## Table of transverse speed of sound, density and shear modulus for crystals that contain copper

Below are 14 crystals that contain copper. Their transverse speed of sound, density and shear modulus were computed at the PET-OMat-S+D3(BJ) level with UPET 0.3.1.

| crystal | structure | transverse speed of sound (km/s) | density (g/cm³) | shear modulus (GPa) |
|---|---|---|---|---|
| Al3CuP2Se2 | P-4m2 | 3.2 | 3.650 | 37 |
| Ga5CuS8 | P-42m | 2.9 | 3.930 | 33 |
| ScZnCdCuS4 | I-4 | 2.0 | 4.049 | 16 |
| ScCd2CuS4 | I-42m | 1.8 | 4.228 | 13 |
| ZnAlCuSe3 | Cm | 2.3 | 4.990 | 27 |
| Al2CuAgTe4 | I-42m | 1.8 | 5.383 | 17 |
| ScInCu2O4 | R-3m | 2.7 | 5.470 | 39 |
| In4Cu4Te3SeS4 | P1 | 1.9 | 5.554 | 20 |
| Cu3SbS3 | R3c | 1.8 | 5.627 | 18 |
| In4CuAgAs2Te4 | C222 | 1.7 | 5.855 | 18 |
| In2CuAsTe2 | I-4m2 | 1.8 | 5.870 | 20 |
| Cu2S | antifluorite | 2.0 | 6.461 | 27 |
| Cu2HgSiTe4 | Aem2 | 1.7 | 6.544 | 19 |
| GaCuW2O8 | P2 | 3.0 | 7.894 | 70 |

A tendency appears when we sort by the transverse speed of sound. As the transverse speed of sound becomes higher, the shear modulus mostly becomes higher. An example against the trend is ScZnCdCuS4 compared with In2CuAsTe2. With 2.0 km/s against 1.8 km/s, ScZnCdCuS4 has the higher transverse speed of sound. Its shear modulus, however, is lower: 16 GPa against 20 GPa. Of the crystals in the table, 5 contain tellurium. Their average transverse speed of sound is 1.8 km/s. For the remaining crystals the average is 2.4 km/s.